# Volume per atom and density of crystals of three elements from calculation

The volume per atom and density shown in the table for 11 crystals of three elements are not measured but computed, using PET-MAD-S 1.6 as implemented in UPET. The column for mean atomic mass stands apart from the rest, because it is determined by the formula rather than obtained from the calculations.

<table>
<tr><th>crystal</th><th>volume per atom (Å³)</th><th>density (g/cm³)</th><th>mean atomic mass (u)</th></tr>
<tr><td>Pb2TeSe (P4/mmm)</td><td>32.5</td><td>7.9</td><td>155.2</td></tr>
<tr><td>KAuBr2 (P-3m1)</td><td>29.3</td><td>5.6</td><td>99.0</td></tr>
<tr><td>SnPb4Se5 (R-3m)</td><td>29.2</td><td>7.6</td><td>134.2</td></tr>
<tr><td>Ga2SbAs (R3m)</td><td>25.8</td><td>5.4</td><td>84.0</td></tr>
<tr><td>Hg2PF (R3m)</td><td>23.4</td><td>8.0</td><td>112.8</td></tr>
<tr><td>Ba4Nb2O9 (P6_3/m)</td><td>17.7</td><td>5.5</td><td>58.6</td></tr>
<tr><td>Al2NiCu (P4/mmm)</td><td>12.3</td><td>6.0</td><td>44.1</td></tr>
<tr><td>MgZn4O5 (Imm2)</td><td>11.8</td><td>5.1</td><td>36.6</td></tr>
<tr><td>ZrHfN2 (Pmma)</td><td>11.8</td><td>10.5</td><td>74.4</td></tr>
<tr><td>Zr3WO8 (P1)</td><td>11.4</td><td>7.1</td><td>48.8</td></tr>
<tr><td>Fe2SiP (Pmc2_1)</td><td>11.0</td><td>6.4</td><td>42.7</td></tr>
</table>

Of all the crystals in the table, Pb2TeSe has the largest volume per atom, at 32.5 Å³, whereas Fe2SiP has the smallest volume per atom, at 11.0 Å³. If we order the crystals by volume per atom, we see that those with a larger volume per atom mostly also have a higher mean atomic mass, though not in every case. Al2NiCu and ZrHfN2 run against this tendency. Al2NiCu has the larger volume per atom (12.3 Å³ against 11.8 Å³), while its mean atomic mass of 44.1 u is lower than the 74.4 u of ZrHfN2. Averaged over the 3 crystals that contain oxygen, the volume per atom comes to 13.6 Å³. The remaining crystals give a mean of 21.9 Å³.